# Table of density of states near the Fermi level, density and mean nearest-neighbour distance: crystals that contain nitrogen

SIESTA calculations with WC gave the density of states near the Fermi level, density and mean nearest-neighbour distance of the 11 crystals that contain nitrogen set out in the table. These results do not establish that each crystal can be made. Some have only ever been proposed on paper.

```
crystal	structure	DOS within 0.2 eV of the Fermi level (states/eV per atom)	density (g/cm³)	mean nearest-neighbour distance (Å)
AlGa2As2N	P3m1	0.07	4.9	2.214
Cd2NF	R-3m	0.16	7.5	2.376
Zr2HfN3	P-3m1	0.30	9.5	2.259
ZrWN	P3m1	0.32	11.6	2.165
ZrHf2TaN4	I-4m2	0.35	12.6	2.234
HfTiNbN3	P3m1	0.38	9.5	2.172
WMoN2	Pmc2_1	0.41	12.7	2.153
Nb5C2N3	P-6m2	0.44	8.0	2.227
HfTiMoN3	P3m1	0.51	9.8	2.160
ZrMo2N3	Immm	0.65	8.5	2.163
HfV3N4	Pm-3m	0.82	8.5	2.113
```

- Density of states near the Fermi level runs from 0.07 states/eV per atom for AlGa2As2N up to 0.82 states/eV per atom for HfV3N4.
- On the whole, crystals with a larger mean nearest-neighbour distance have a lower density of states near the Fermi level. The tendency is not without exceptions.
- Nb5C2N3 goes against this: its mean nearest-neighbour distance is larger than that of ZrWN (2.227 Å against 2.165 Å), yet its density of states near the Fermi level is higher (0.44 states/eV per atom against 0.32 states/eV per atom).
- The same happens with Zr2HfN3 and AlGa2As2N. With 2.259 Å for Zr2HfN3 against 2.214 Å for AlGa2As2N, Zr2HfN3 has the larger mean nearest-neighbour distance, and still its density of states near the Fermi level (0.30 states/eV per atom) is higher than that of AlGa2As2N (0.07 states/eV per atom).
- Although the mean nearest-neighbour distance of ZrWN (2.165 Å) is close to that of ZrMo2N3 (2.163 Å), the density of states near the Fermi level is quite different, 0.32 states/eV per atom for ZrWN and 0.65 states/eV per atom for ZrMo2N3.